Maximum atomic spin moment and density of states near the Fermi level: calculated values for point defects in crystals that contain nickel

This table gives calculated values of the maximum atomic spin moment and density of states near the Fermi level for 6 point defects in crystals that contain nickel, obtained with optB88-vdW in VASP. The crystal structures were relaxed beforehand with PBEsol.

```
crystal    crystal structure                                      defect  max. spin moment of an atom (μB)  DOS within 0.4 eV of the Fermi level (states/eV per atom)
CoNiPt2                 Cmmm  Pt vacancy (site 1 of 2), cell of 31 atoms                              1.86                                                      1.384
Fe3Ni13                P-6m2                  Au-doped, cell of 48 atoms                              2.77                                                      1.048
MnNi2Sn              Heusler                                      25% Mg                              3.34                                                      0.588
MnFe3Ni12             P4/mmm                                    8.33% Co                              2.96                                                      0.959
Fe7Co4Ni3             P4/mmm                                    14.3% Zn                              2.70                                                      0.997
Al4CoNi3               Im-3m                  Sn-doped, cell of 32 atoms                              0.01                                                      0.556
```

Knowing the density of states near the Fermi level of a crystal in this table does not allow a useful estimate of its maximum atomic spin moment. No crystal in the table exceeds the maximum atomic spin moment of MnNi2Sn with 25% Mg, which is 3.34 μB, and none falls below that of Sn-doped Al4CoNi3, which is 0.01 μB. Among the 3 crystals that contain cobalt, the maximum atomic spin moment averages 1.52 μB, and among the others it averages 3.02 μB.